Table of c-axis thermal expansion coefficient at 300 K, electronic permittivity and entropy at 298 K for crystals of space group P3m1 that contain sulfur

VASP was used to calculate the c-axis thermal expansion coefficient at 300 K, electronic permittivity and entropy at 298 K of 8 crystals of space group P3m1 that contain sulfur with PBEsol, and the results were entered in the table.

```
crystal  c-axis thermal expansion coefficient at 300 K (×10⁻⁶/K)  electronic relative permittivity  entropy at 298 K (J/(K·mol of atoms))
Zn2SeS                                                      5.94                             6.608                                     33
Mg2TeS                                                     -2.81                             5.054                                     33
Zn2CdS3                                                     3.71                             6.240                                     32
MgZnSeS                                                     0.56                             5.530                                     32
BeCdSeS                                                    -1.63                             6.243                                     31
ScCuS2                                                     14.45                            10.992                                     28
Zn2BeS3                                                     5.50                             5.811                                     25
ZnBeS2                                                      4.93                             5.693                                     23
```

The crystals with the larger c-axis thermal expansion coefficient at 300 K generally also had the higher electronic permittivity. An exception was ZnBeS2: its c-axis thermal expansion coefficient at 300 K of 4.93 ×10⁻⁶/K was larger than the -1.63 ×10⁻⁶/K of BeCdSeS, yet its electronic permittivity, 5.693, was lower than that of BeCdSeS, 6.243.